The table lists the change in volume per atom, distance to the site's neighbours and gap between filled and empty levels of 7 point defects in crystals that contain niobium, as calculated at the LDA level with Quantum ESPRESSO.

| crystal | crystal structure | defect | change in volume (%) | mean distance to neighbours (Å) | gap between filled and empty levels (eV) |
|---|---|---|---|---|---|
| NbN | I4_1md | 5.56% Ge | 3.3 | 2.371 | 0.000 |
| NbP | I4_1md | 25% Se | 2.4 | 2.555 | 0.000 |
| TaNbP2 | Imm2 | S-doped, +0.5% biaxial strain in the (010) plane, cell of 36 atoms | −0.2 | 2.503 | 0.000 |
| NbAlO4 | Cmmm | As-doped, cell of 24 atoms | 6.6 | 2.371 | 0.050 |
| TaNb3N4 | Pmm2 | 16.7% Sb | 2.9 | 2.350 | 0.107 |
| NbBO4 | I4_1/amd | W-doped, cell of 36 atoms | 0.1 | 2.035 | 0.188 |
| NaNbO3 | R3c | Li-doped, cell of 40 atoms | −0.9 | 2.238 | 2.786 |

When the crystals are divided according to whether they contain oxygen, mean gaps between filled and empty levels of 1.008 eV (for the 3 that do) and 0.027 eV (for the others) are found. A larger distance to the site's neighbours is, in most cases, accompanied by a smaller gap between filled and empty levels. Li-doped NaNbO3 goes against this: its distance to the site's neighbours is larger than that of W-doped NbBO4 (2.238 Å against 2.035 Å), yet its gap between filled and empty levels is larger (2.786 eV against 0.188 eV).